Calculated density and volume per atom of crystals that contain copper

For 10 crystals that contain copper, the density and volume per atom were calculated with SevenNet-l3i5, using SevenNet 0.13.0. The results are collected in the following table. Unlike the other columns, the mean atomic mass was not calculated but taken from the chemical formula.

| crystal | structure | density (g/cm³) | volume per atom (Å³) | mean atomic mass (u) |
|---|---|---|---|---|
| Al2CuRu | P4/mmm | 6.65 | 13.65 | 54.6 |
| Cu2P2O7 | C2/m | 3.92 | 11.60 | 27.4 |
| AlCu2 | I4/mmm | 6.72 | 12.69 | 51.4 |
| ZnGaCu2 | P4/mmm | 8.13 | 13.39 | 65.5 |
| CuW | R-3m | 14.15 | 14.51 | 123.7 |
| AlGaCu2O4 | Imm2 | 5.55 | 10.77 | 36.0 |
| Zr2CuPt | P4/mmm | 10.07 | 18.18 | 110.3 |
| Ni2CuSn | Heusler | 9.35 | 13.30 | 74.9 |
| Al3NiCu | P-3m1 | 4.70 | 14.35 | 40.6 |
| Nb6CoCu | Pm-3 | 8.41 | 16.79 | 85.0 |

The largest volume per atom in the table was that of Zr2CuPt, 18.18 Å³, and the smallest was that of AlGaCu2O4, 10.77 Å³. The mean atomic mass and the volume per atom went largely together: a higher mean atomic mass usually came with a larger volume per atom. This did not hold for Ni2CuSn and Al3NiCu. The mean atomic mass of Ni2CuSn was higher (74.9 u against 40.6 u), while its volume per atom was smaller (13.30 Å³ against 14.35 Å³).